My calculations with B3LYP in the unnamed plane-wave code gave the band gaps of the 15 crystals that contain oxygen shown in the table. The crystal structures used here had already been relaxed with PBEsol. Unlike the other columns, the mean atomic mass comes from the formula and not from the calculations.

| crystal | band gap (eV) | mean atomic mass (u) |
|---|---|---|
| Hf2SiGeO8 (I-4) | 6.7 | 48.8 |
| Sr2ZrTiO6 (I4/m) | 4.6 | 41.0 |
| Zr2SiGeO8 (I-4) | 6.2 | 34.3 |
| Ge2N2O (Cmc2_1) | 4.6 | 37.9 |
| SiGeN2O (P2_1) | 5.7 | 28.9 |
| TiSi3O8 (Cmmm) | 3.9 | 21.7 |
| SiGe3N4O2 (P1) | 5.1 | 33.4 |
| Rb2CuAuO2 (C2/m) | 2.6 | 77.2 |
| K4HfCO6 (Imm2) | 5.1 | 36.9 |
| La2ScInO6 (P2_1/c) | 6.4 | 53.4 |
| Sr2HfGeO6 (Fm-3m) | 6.8 | 52.2 |
| BaTiO3 (cubic perovskite) | 3.6 | 46.6 |
| BaSrHf2O6 (Fm-3m) | 5.7 | 67.8 |
| K4ZrCO6 (Imm2) | 5.1 | 29.6 |
| Zr2SiGeO8 (Cmm2) | 4.6 | 34.3 |

Of all the crystals in the table, Sr2HfGeO6 has the largest band gap (6.8 eV) and Rb2CuAuO2 the smallest (2.6 eV). As far as this table shows, the mean atomic mass does not follow the band gap in any obvious way. If I only take the 3 crystals that contain titanium, the mean band gap is 4.0 eV. The other crystals give a mean of 5.4 eV.